We computed the shear modulus, Poisson's ratio, maximum zone-centre phonon frequency without LO shift and mean nearest-neighbour distance of 14 crystals that contain magnesium with rigid-ion Morse in LAMMPS. The values are listed below.

| crystal | structure | shear modulus (GPa) | Poisson's ratio | max. phonon at Γ, no LO shift (cm⁻¹) | mean nearest-neighbour distance (Å) |
|---|---|---|---|---|---|
| MgZnSn2O6 | Pmc2_1 | 94.18 | 0.24 | 785 | 2.0284 |
| Mg4NiO5 | C2/m | 103.68 | 0.25 | 666 | 2.1095 |
| MgO | rock salt | 101.00 | 0.25 | 368 | 2.1201 |
| MgSc2GeO6 | P2_1/c | 91.46 | 0.26 | 843 | 1.9337 |
| MgTi2NiO6 | R3 | 81.05 | 0.29 | 799 | 1.9267 |
| MgSc4ZnO8 | F-43m | 72.80 | 0.31 | 740 | 2.0569 |
| Mg3ZnSi2O8 | Pmc2_1 | 54.80 | 0.31 | 912 | 1.7337 |
| Mg4TiSiO8 | P3m1 | 41.35 | 0.33 | 880 | 1.7961 |
| Mg4SiSnO8 | F-43m | 57.56 | 0.33 | 894 | 1.8504 |
| MgZnAl4O8 | F-43m | 83.64 | 0.33 | 951 | 1.9146 |
| Mg2GeO4 | I-42d | 31.61 | 0.36 | 873 | 1.7951 |
| MgZn5O6 | P31m | 37.51 | 0.38 | 653 | 1.9631 |
| Mg3Zn4O7 | Imm2 | 34.39 | 0.38 | 696 | 1.9671 |
| Mg3Al2O6 | R3m | 31.09 | 0.41 | 819 | 1.9184 |

The Poisson's ratio is highest for Mg3Al2O6 (0.41) and lowest for MgZnSn2O6 (0.24). In most cases, a higher Poisson's ratio goes together with a lower shear modulus. A comparison of MgZnAl4O8 with Mg3ZnSi2O8 runs against this tendency: MgZnAl4O8 has a higher Poisson's ratio (0.33 against 0.31), and yet its shear modulus, 83.64 GPa, is higher than the 54.80 GPa of Mg3ZnSi2O8.